Calculated substitution energy, change in volume per atom, distance to the site's neighbours and density of states near the Fermi level for nickel-doped crystals

We calculated the substitution energy, change in volume per atom, distance to the site's neighbours and density of states near the Fermi level of 8 nickel-doped crystals with PBEsol in GPAW, and the table collects the results.

\begin{tabular}{lrrrrrr}
\hline
crystal & crystal structure & defect & substitution energy (eV) & change in volume (\%) & mean distance to neighbours (Å) & DOS within 0.4 eV of the Fermi level (states/eV per atom) \\
\hline
WSiGe & I4mm & Ni-doped, cell of 27 atoms & 1.171 & -0.240 & 2.63 & 0.35 \\
Al4CuIr & I422 & Ni-doped, cell of 24 atoms & 0.578 & -1.653 & 2.50 & 0.39 \\
CoCuSi4 & R-3m & Ni-doped, cell of 24 atoms & 0.542 & 0.934 & 2.35 & 0.30 \\
Au & hcp & Ni-doped, cell of 36 atoms & 0.438 & -0.992 & 2.84 & 0.39 \\
CoWSi4 & P4/mmm & Ni-doped, cell of 24 atoms & 0.421 & 0.305 & 2.32 & 0.31 \\
ZrMo2 & cubic Laves & Ni-doped, cell of 24 atoms & 0.264 & -1.292 & 2.63 & 0.77 \\
ScCo2Si2 & I4/mmm & Ni-doped, cell of 25 atoms & 0.080 & 0.087 & 2.25 & 0.58 \\
LiFeP & P4/nmm & Ni-doped, cell of 24 atoms & -0.282 & -0.111 & 2.24 & 0.38 \\
\hline
\end{tabular}

Crystals with a larger change in volume per atom mostly have a lower density of states near the Fermi level. Ni-doped ScCo2Si2 and Ni-doped WSiGe go against this tendency: Ni-doped ScCo2Si2 has the larger change in volume per atom (0.087 % against -0.240 %), yet its density of states near the Fermi level, 0.58 states/eV per atom, is higher than that of Ni-doped WSiGe, 0.35 states/eV per atom. Of all entries, Ni-doped CoCuSi4 has the largest change in volume per atom (0.934 %) and Ni-doped Al4CuIr has the smallest (-1.653 %).

Each defect energy is for a neutral defect, with the pure elements as the source and sink of atoms.